## Calculated density and volume per atom for crystals that contain silicon

For 14 crystals that contain silicon, PET-OMAD-S calculations in UPET 0.3.1 yield the density and volume per atom shown in the table. We take the mean atomic mass from the formula. It is not a calculation result.

<table>
<tr><th>crystal</th><th>structure</th><th>density (g/cm³)</th><th>volume per atom (Å³)</th><th>mean atomic mass (u)</th></tr>
<tr><td>Si5Ge7</td><td>Cm</td><td>4.176</td><td>21.50</td><td>54.07</td></tr>
<tr><td>Hf2SiGeS2</td><td>P-4m2</td><td>8.726</td><td>16.55</td><td>86.97</td></tr>
<tr><td>Hf5Pt3Si8</td><td>Pm</td><td>11.145</td><td>15.85</td><td>106.40</td></tr>
<tr><td>BeAg2SiS4</td><td>C2</td><td>4.215</td><td>18.77</td><td>47.63</td></tr>
<tr><td>WSiO5</td><td>I4mm</td><td>4.684</td><td>14.79</td><td>41.70</td></tr>
<tr><td>ScTaAl2Si2</td><td>C2</td><td>5.818</td><td>15.98</td><td>56.01</td></tr>
<tr><td>HfSi2GeO8</td><td>Pmmm</td><td>6.336</td><td>9.51</td><td>36.27</td></tr>
<tr><td>Ca3SiS</td><td>Pm-3m</td><td>2.154</td><td>27.81</td><td>36.08</td></tr>
<tr><td>Tl2SiF6</td><td>Fm-3m</td><td>6.120</td><td>16.61</td><td>61.20</td></tr>
<tr><td>Zn2SiSnO6</td><td>R3</td><td>6.099</td><td>10.17</td><td>37.35</td></tr>
<tr><td>Co2PdPtSi2</td><td>P-4m2</td><td>9.893</td><td>13.30</td><td>79.26</td></tr>
<tr><td>SrAu2Si2</td><td>I4/mmm</td><td>9.220</td><td>19.37</td><td>107.55</td></tr>
<tr><td>SiSnC2</td><td>P6_3mc</td><td>5.429</td><td>13.06</td><td>42.70</td></tr>
<tr><td>TiPtSiGe</td><td>P2_1</td><td>9.102</td><td>15.67</td><td>85.92</td></tr>
</table>

The density ranges from 2.154 g/cm³ for Ca3SiS up to 11.145 g/cm³ for Hf5Pt3Si8. In general, where the density is higher, the mean atomic mass is higher too.

HfSi2GeO8 and Si5Ge7 go the other way. HfSi2GeO8 has the higher density, 6.336 g/cm³ against 4.176 g/cm³, and still its mean atomic mass is lower, 36.27 u against 54.07 u. With a volume per atom of 21.50 Å³ against 9.51 Å³, the atoms of Si5Ge7 take up more room than those of HfSi2GeO8. This makes Si5Ge7 less dense despite its heavier atoms, since density is mean atomic mass over volume per atom. Another exception involves Zn2SiSnO6 and BeAg2SiS4. Zn2SiSnO6 shows the higher density, 6.099 g/cm³ versus 4.215 g/cm³, but its mean atomic mass of 37.35 u is lower than the 47.63 u of BeAg2SiS4. The atoms of BeAg2SiS4 are heavier than those of Zn2SiSnO6, yet BeAg2SiS4 has the lower density. Its volume per atom of 18.77 Å³ against 10.17 Å³ for Zn2SiSnO6 explains this, because density is mean atomic mass over volume per atom. Calculations like these leave open whether every listed crystal can be made, and some exist only on paper.